Summary of density, longitudinal speed of sound, elastic constant C13 and Young's modulus for crystals of space group R-3m

The following table gives density, longitudinal speed of sound, elastic constant C13 and Young's modulus for 13 crystals of space group R-3m. These are calculated values, obtained with MACE at the MACE-MPA-0 level.

\begin{tabular}{lrrrr}
\hline
crystal & density (g/cm³) & longitudinal speed of sound (km/s) & C13 (GPa) & Young's modulus (GPa) \\
\hline
RbKSn2O3 & 3.97 & 3.3 & 4 & 38 \\
SiSn & 4.50 & 4.2 & 47 & 48 \\
Ge3Sn3As8 & 5.48 & 3.5 & 42 & 30 \\
MgPbS2 & 5.49 & 4.3 & 40 & 81 \\
LiRhO2 & 6.02 & 5.4 & 69 & 111 \\
LaCdPO & 6.07 & 4.9 & 65 & 106 \\
In2AsP & 6.27 & 4.2 & 54 & 80 \\
LiAg7O4 & 6.34 & 3.2 & 53 & 14 \\
Ga3AlN4 & 6.47 & 7.6 & 86 & 307 \\
In4C3 & 6.78 & 3.6 & 47 & 56 \\
AlGa2In2N5 & 7.21 & 6.9 & 98 & 272 \\
Ta2Al3Cu & 9.34 & 5.8 & 105 & 257 \\
Co2Ag3 & 9.57 & 4.2 & 62 & 109 \\
\hline
\end{tabular}

There is a general tendency for the density to be higher where the elastic constant C13 is higher. Compare LiRhO2 with In4C3: elastic constant C13 69 GPa against 47 GPa, density 6.02 g/cm³ against 6.78 g/cm³. Here the higher elastic constant C13 comes with a lower density, contrary to the tendency.